The formation energy and net spin moment per atom outside the frozen 4f shells given here for 7 crystals of space group P6_3mc that contain tin came from PBE calculations run in VASP 6.6.1.

| crystal | formation energy (eV/atom) | net moment per atom, without frozen 4f (μB) |
|---|---|---|
| Sm4Al3Co4Sn | -0.317 | 0.00 |
| Ho3Co8Sn4 | -0.301 | 0.48 |
| Dy3Co8Sn4 | -0.304 | 0.48 |
| Tb3Co8Sn4 | -0.303 | 0.49 |
| Tb3Mn8Sn4 | -0.156 | 0.98 |
| Nd3Mn8Sn4 | -0.155 | 1.00 |
| NdMnSn | -0.323 | 1.21 |

The highest formation energy in the table belonged to Nd3Mn8Sn4 (-0.155 eV/atom), the lowest to NdMnSn (-0.323 eV/atom). Knowing the formation energy of a crystal here gave no clear indication of its net spin moment per atom outside the frozen 4f shells. Sm4Al3Co4Sn and NdMnSn showed that a similar formation energy (-0.317 eV/atom against -0.323 eV/atom) need not mean a similar net spin moment per atom outside the frozen 4f shells: they had 0.00 μB and 1.21 μB. The 3 crystals that contain manganese had a mean formation energy of -0.211 eV/atom, the others one of -0.306 eV/atom.